Listed below are 8 crystals of space group P-6m2, each with its formation energy, maximum zone-centre phonon frequency without LO shift, transverse speed of sound and Poisson's ratio as calculated with PBEsol in VASP 6.6.1.

| crystal | formation energy (eV/atom) | max. phonon at Γ, no LO shift (cm⁻¹) | transverse speed of sound (km/s) | Poisson's ratio |
|---|---|---|---|---|
| Sn2SbI | -0.22 | 140.7 | 1.618 | 0.30 |
| Ba2AuPtAs2 | -0.97 | 184.5 | 1.919 | 0.29 |
| Al3Pt | -0.39 | 345.2 | 2.029 | 0.38 |
| CsZnAs | -0.42 | 232.7 | 2.064 | 0.23 |
| Zr3Hf | 0.00 | 145.5 | 2.079 | 0.34 |
| BaSrO2 | -2.68 | 448.7 | 2.560 | 0.30 |
| YGaIn2O6 | -2.11 | 681.8 | 2.796 | 0.36 |
| ZrTaAlC | -0.65 | 633.9 | 3.609 | 0.23 |

Across the table, the formation energy is highest for Zr3Hf (0.00 eV/atom) and lowest for BaSrO2 (-2.68 eV/atom). Crystals with a higher maximum zone-centre phonon frequency without LO shift mostly have a lower formation energy. An exception appears with Al3Pt and Ba2AuPtAs2. Although Al3Pt has the higher maximum zone-centre phonon frequency without LO shift (345.2 cm⁻¹ against 184.5 cm⁻¹), its formation energy of -0.39 eV/atom is higher than the -0.97 eV/atom of Ba2AuPtAs2. As with any calculations of this type, they do not establish that all of these crystals can be made, and some exist only on paper.